The table lists the density and mean nearest-neighbour distance of 13 crystals that contain nitrogen. The values were calculated with SevenNet-0 in SevenNet 0.13.0. The column for mean atomic mass is taken from the formula of each crystal. It is not a calculated result.

```
crystal,mean atomic mass (u),density (g/cm³),mean nearest-neighbour distance (Å)
ZnN2O6 (Pa-3),21.0,2.8,1.36
ScBN2 (Amm2),20.9,3.6,1.62
Y3ScSi6N8O6 (Cm),28.7,4.0,1.79
Sc2InBN4 (P4/mmm),33.9,5.0,1.86
Ga4N3F3 (Cm),37.8,5.4,1.93
Hf2N2O (C2/c),80.2,10.5,2.08
YSc4Al2N7 (Cm),30.1,4.4,2.12
YAl2Ga2N5 (R3m),35.2,5.7,2.13
Hf2Ti2NbN5 (R3m),61.6,9.5,2.18
HfTiTaN3 (Imm2),74.9,11.6,2.19
In2PN (R3m),68.7,5.5,2.29
AlIn3As3N (P3m1),76.3,5.2,2.42
Ca3AsN (Pnma),41.8,3.2,2.54
```

- The mean nearest-neighbour distance of Ca3AsN is 2.54 Å. This is the largest value in the table. The mean nearest-neighbour distance of ZnN2O6 is the smallest, at 1.36 Å.
- The mean atomic mass and the mean nearest-neighbour distance tend to rise together. A higher mean atomic mass usually goes with a larger mean nearest-neighbour distance.
- Compare Hf2N2O and Ca3AsN. The mean atomic mass is 80.2 u for Hf2N2O and 41.8 u for Ca3AsN. The mean nearest-neighbour distance is 2.08 Å for Hf2N2O and 2.54 Å for Ca3AsN. So Hf2N2O has the higher mean atomic mass but the smaller mean nearest-neighbour distance.